Computed mean nearest-neighbour distance, work function and surface energy across films with (111) faces

For 17 films with (111) faces, the mean nearest-neighbour distance, work function and surface energy were calculated with PBE using the unnamed plane-wave code. The results are given below.

| crystal | crystal structure | film | mean nearest-neighbour distance (Å) | work function (eV) | surface energy (J/m²) |
|---|---|---|---|---|---|
| Tl2WCl6(111) | Fm-3m | 5.8 Å | 2.568 | 4.48 | 0.0 |
| Cs2MoCl6(111) | Fm-3m | 18.4 Å | 2.691 | 5.00 | 0.1 |
| In(111) | bcc | 6.6 Å | 3.209 | 3.83 | 0.3 |
| YPb3(111) | Cu3Au type | 11.3 Å | 3.272 | 3.71 | 0.4 |
| PdSe2(111) | Pa-3 | 11.0 Å | 2.529 | 5.40 | 0.6 |
| La3In(111) | Cu3Au type | 8.8 Å | 3.443 | 3.06 | 0.7 |
| Ag(111) | fcc | 7.2 Å | 2.918 | 4.59 | 0.8 |
| LiAl3(111) | Cu3Au type | 16.3 Å | 2.813 | 3.88 | 0.8 |
| LaPd3(111) | Cu3Au type | 9.8 Å | 2.907 | 3.54 | 1.1 |
| Pd(111) | fcc | 20.5 Å | 2.786 | 5.25 | 1.3 |
| Cu3Pt(111) | Cu3Au type | 4.3 Å | 2.578 | 5.08 | 1.4 |
| CoSi2(111) | fluorite | 9.3 Å | 2.306 | 5.17 | 1.5 |
| VPt3(111) | Cu3Au type | 9.1 Å | 2.632 | 5.23 | 1.7 |
| Ni3Pt(111) | Cu3Au type | 10.6 Å | 2.547 | 5.16 | 1.8 |
| TaIr3(111) | Cu3Au type | 6.8 Å | 2.706 | 5.18 | 2.7 |
| Ta(111) | bcc | 10.5 Å | 2.748 | 3.83 | 2.7 |
| W(111) | bcc | 10.1 Å | 2.611 | 4.22 | 3.5 |

Of the crystals listed, La3In(111) has the largest mean nearest-neighbour distance (3.443 Å) and CoSi2(111) the smallest mean nearest-neighbour distance (2.306 Å). Crystals with a larger mean nearest-neighbour distance tend to have a smaller work function.

The tendency does not hold for Pd(111) and Tl2WCl6(111). The mean nearest-neighbour distance of Pd(111) is larger, 2.786 Å against 2.568 Å, but its work function, 5.25 eV, is larger than that of Tl2WCl6(111), 4.48 eV. Ag(111) and Ta(111) form a further exception: Ag(111) has the larger mean nearest-neighbour distance (2.918 Å against 2.748 Å), yet its work function is larger than that of Ta(111) (4.59 eV against 3.83 eV).